### Crystals of space group C2/m and their effective hole mass and transverse speed of sound

The following table contains calculated values: the effective hole mass and transverse speed of sound of 14 crystals of space group C2/m, obtained with PBEsol in the unnamed code. The mean atomic mass is not a result of the calculations. It follows directly from the chemical formula.

| crystal | hole mass (mₑ) | transverse speed of sound (km/s) | mean atomic mass (u) |
|---|---|---|---|
| Ba2Nb2O7 | 2.589 | 1.891 | 52.04 |
| Ti3GeO8 | 2.038 | 4.961 | 28.69 |
| LaY2Cu3O6 | 1.795 | 2.475 | 50.28 |
| ScZn2Al2InO8 | 1.521 | 3.960 | 33.75 |
| YSc2In2N5 | 0.657 | 4.116 | 47.85 |
| Na2Ag7P3 | 0.637 | 1.482 | 74.50 |
| Y2Sc2InN5 | 0.549 | 4.476 | 45.26 |
| Cs2CuAuO2 | 0.541 | 1.045 | 93.06 |
| Sc4InN5 | 0.520 | 5.159 | 36.47 |
| YAl4N5 | 0.501 | 5.305 | 26.69 |
| Sc4AlInN6 | 0.493 | 5.269 | 33.81 |
| Na2In3AgS6 | 0.460 | 2.504 | 57.56 |
| Ca2Mg4TeS5 | 0.400 | 3.635 | 38.77 |
| Ca2Mg4Te5S | 0.327 | 2.528 | 70.62 |

A tendency can be seen in the table: a higher transverse speed of sound mostly comes with a lower mean atomic mass. Not every pair follows this pattern. For YSc2In2N5 the transverse speed of sound is 4.116 km/s and for Ca2Mg4TeS5 it is 3.635 km/s, so YSc2In2N5 has the higher transverse speed of sound, yet the mean atomic mass of YSc2In2N5, 47.85 u, is higher than the 38.77 u of Ca2Mg4TeS5. A mean transverse speed of sound of 4.865 km/s is found for the 5 crystals that contain nitrogen, compared with 2.720 km/s for the rest. These calculations do not determine whether every crystal listed can be made. Several exist only on paper.